Listed here are 11 point defects in crystals that contain nitrogen with their change in volume per atom and distance to the site's neighbours, all calculated with MACE-MPA-0 using MACE 0.3.16.

```
crystal   crystal structure                      defect  change in volume (%)  mean distance to neighbours (Å)
Zr2CN                P4/mmm                    16.7% Hf                 −0.90                            2.345
Ga2InN3                P3m1   O-doped, cell of 36 atoms                  0.98                            2.109
ZnSiN2                 P3m1  Mg-doped, cell of 36 atoms                  0.18                            2.022
Al2B3N5                 R3m  Pb-doped, cell of 40 atoms                  3.04                            2.107
AlBN2                   R3m   C-doped, cell of 32 atoms                  1.01                            1.765
Ge3N4                P6_3/m  Sb-doped, cell of 28 atoms                  2.00                            1.977
AlGaInN3                 Cm  Pb-doped, cell of 36 atoms                  1.20                            2.245
TaNb3N4                Fmm2                       25% B                  4.16                            2.266
Ge2SiN4              P2_1/m  Ga-doped, cell of 28 atoms                  2.11                            1.899
TiNb4N5              I4/mmm  Ta-doped, cell of 50 atoms                  0.14                            2.188
MgSiN2               Pna2_1                       25% B                 −4.79                            1.620
```

The change in volume per atom ranges from −4.79 % for MgSiN2 with 25% B to 4.16 % for TaNb3N4 with 25% B. Within this set of crystals, the change in volume per atom cannot be read off from the distance to the site's neighbours.